We calculated the formation energy and shear modulus of 8 crystals of space group Cm that contain phosphorus with PBEsol in VASP 6.6.1. The results are collected in the table below.

```
crystal        formation energy (eV/atom)  shear modulus (GPa)
Al3Ga2InAs3P3                     -0.3882                   42
AlGaIn2As3P                       -0.2774                   35
Nb2As3P                           -0.6365                  100
Al2InBiP2                         -0.2131                   32
In3SbAsP                          -0.1368                   26
Al3Ga3Sb2As3P                     -0.2883                   38
Al2GaInSbAsP2                     -0.2479                   33
ScAlInBP4                         -0.3164                   35
```

As a rule of thumb for this table, the higher the shear modulus, the lower the formation energy. Not every pair of crystals follows it. Compare Al3Ga3Sb2As3P and ScAlInBP4. Al3Ga3Sb2As3P has the higher shear modulus, 38 GPa against 35 GPa. Its formation energy, however, is higher: -0.2883 eV/atom against -0.3164 eV/atom. Among these crystals, the formation energy ranges from -0.6365 eV/atom for Nb2As3P to -0.1368 eV/atom for In3SbAsP. The 3 crystals that contain antimony have a mean formation energy of -0.2243 eV/atom. The mean for the other crystals is -0.3663 eV/atom.